### Results for crystals that contain phosphorus: Fermi velocity and density of states near the Fermi level

This table contains Fermi velocity and density of states near the Fermi level of 7 crystals that contain phosphorus, computed at the AM05 level with Elk. The crystal structures had been relaxed beforehand with PBE. The mean atomic mass is derived from the chemical formula rather than from the calculations.

\begin{tabular}{lrrrr}
\hline
crystal & structure & mean Fermi velocity (×10⁵ m/s) & DOS within 0.2 eV of the Fermi level (states/eV per atom) & mean atomic mass (u) \\
\hline
InP & WC type & 8.5 & 0.493 & 72.9 \\
InP & rock salt & 7.2 & 0.558 & 72.9 \\
InP & NiAs type & 6.6 & 0.374 & 72.9 \\
WP & WC type & 6.6 & 0.398 & 107.4 \\
MoP & WC type & 6.0 & 0.406 & 63.5 \\
TaP & WC type & 4.1 & 0.152 & 106.0 \\
NbP & WC type & 3.1 & 0.257 & 61.9 \\
\hline
\end{tabular}

Crystals with a higher Fermi velocity mostly have a higher density of states near the Fermi level as well. One exception is given by InP (NiAs type) and MoP, with values of Fermi velocity of 6.6 ×10⁵ m/s and 6.0 ×10⁵ m/s and values of density of states near the Fermi level of 0.374 states/eV per atom and 0.406 states/eV per atom. Here the crystal with the higher Fermi velocity, InP (NiAs type), has the lower density of states near the Fermi level.